Electron affinity and minimum direct gap of films that contain nitrogen

This table records the electron affinity and minimum direct gap obtained for 11 films that contain nitrogen. All values were calculated with PBEsol in VASP 6.6.1. Structural relaxation had been done earlier with r2SCAN, and those structures were used as input.

| crystal | crystal structure | film | electron affinity (eV) | minimum direct gap (eV) |
|---|---|---|---|---|
| P3N5(100) | Imm2 | 5.2 Å | 4.948 | 1.9 |
| B4PN3(010) | Cm | 6.8 Å | 4.571 | 1.7 |
| Al2GaInN4(100) | I-4 | 11.3 Å | 4.460 | 0.7 |
| B2PN(11-20) | R3m | 5.8 Å | 4.244 | 1.2 |
| Al2PN(100) | P-4m2 | 16.0 Å | 4.214 | 1.1 |
| CdSiSbN(11-20) | P3m1 | 9.8 Å | 4.093 | 0.7 |
| ScInN2(11-20) | P3m1 | 5.3 Å | 3.565 | 1.1 |
| AlBPN(11-20) | P3m1 | 7.9 Å | 3.526 | 1.7 |
| AlBN2(010) | Pmc2_1 | 10.1 Å | 3.124 | 2.3 |
| NbN(110) | I4_1md | 17.5 Å | 2.708 | 0.3 |
| CsCSN(100) | Pnma | 12.3 Å | 1.377 | 4.2 |

In these results, electron affinity and minimum direct gap did not appear to be related in any clear way. P3N5(100) had the largest electron affinity in the table (4.948 eV), and CsCSN(100) had the smallest electron affinity (1.377 eV). The 5 crystals that contain phosphorus had a mean electron affinity of 4.301 eV, the others one of 3.221 eV.